# Calculated volume per atom and density of states near the Fermi level of crystals that contain bismuth

For 8 crystals that contain bismuth, this entry gives volume per atom and density of states near the Fermi level as obtained from WC calculations in Quantum ESPRESSO. Mean atomic masses in the table come directly from the formulas, not from the calculations.

```
crystal           structure  mean atomic mass (u)  volume per atom (Å³)  DOS within 0.2 eV of the Fermi level (states/eV per atom)
LaTi2BiO6               R32                 53.96                 12.04                                                        0.4
NiBiO3                 R-3c                 63.13                 10.91                                                        0.4
NiBiO3     cubic perovskite                 63.13                 10.75                                                        0.3
Si3Bi                 Im-3m                 73.31                 20.59                                                        0.5
GaBiN2               P4/mmm                 76.68                 13.63                                                        0.3
CuAuSnBi               P3m1                147.05                 21.80                                                        0.4
CuAuBiSb               P3m1                147.81                 22.03                                                        0.4
PtBi              NiAs type                202.03                 22.83                                                        0.5
```

PtBi shows the largest volume per atom in the table (22.83 Å³), while NiBiO3 (cubic perovskite) shows the smallest (10.75 Å³). Crystals with a higher mean atomic mass tend to have a larger volume per atom as well.

NiBiO3 (cubic perovskite) runs against this tendency: its mean atomic mass of 63.13 u is higher than that of LaTi2BiO6 (53.96 u), yet its volume per atom, 10.75 Å³, is smaller than the 12.04 Å³ of LaTi2BiO6. A mean volume per atom of 11.23 Å³ holds for the 3 crystals that contain oxygen. For the remaining crystals it is 20.18 Å³.